Calculations with PBEsol in Quantum ESPRESSO provided the maximum zone-centre phonon frequency without LO shift and minimum direct gap of the 13 crystals of four elements in the table. The column of mean atomic masses follows from the formulas and requires no calculation of the crystals.

```
crystal    structure  mean atomic mass (u)  max. phonon at Γ, no LO shift (cm⁻¹)  minimum direct gap (eV)
Ba2HfTiO6       Amm2                  59.7                                   712                    3.093
Y2HfGeO7          Cm                  49.2                                   887                    4.377
K2NaRhF6       Fm-3m                  31.8                                   565                    1.945
Zn4Te2SeS      P-42m                  78.5                                   269                    0.896
BaCuTeF       P4/nmm                  86.9                                   249                    0.815
Mg2VBO6           R3                  20.6                                  1127                    3.070
Sr2SiCN4        C2/m                  33.9                                  2020                    1.673
ZrSiGe4N8        R3m                  37.3                                   940                    1.836
LaNbSi2O8      I-4m2                  34.7                                  1027                    2.468
ScGa2InO6      P-3m1                  39.5                                   668                    2.356
ScHf2TaO8        I-4                  59.2                                   795                    4.029
SrTi2PbO6       P4mm                  48.7                                   764                    2.409
ZnSnPbCl6       P312                  67.1                                   260                    1.511
```

The highest maximum zone-centre phonon frequency without LO shift in the table is found for Sr2SiCN4, with 2020 cm⁻¹. The lowest maximum zone-centre phonon frequency without LO shift is that of BaCuTeF, with 249 cm⁻¹. The maximum zone-centre phonon frequency without LO shift tends to decrease as the mean atomic mass increases: crystals whose mean atomic mass is higher mostly have a lower maximum zone-centre phonon frequency without LO shift. Although the mean atomic mass of Y2HfGeO7 (49.2 u) is higher than that of K2NaRhF6 (31.8 u), the maximum zone-centre phonon frequency without LO shift of Y2HfGeO7 (887 cm⁻¹) is higher than that of K2NaRhF6 (565 cm⁻¹). Likewise, the mean atomic mass of ScHf2TaO8 (59.2 u) is higher than that of ScGa2InO6 (39.5 u), while the maximum zone-centre phonon frequency without LO shift of ScHf2TaO8 (795 cm⁻¹) is higher than that of ScGa2InO6 (668 cm⁻¹).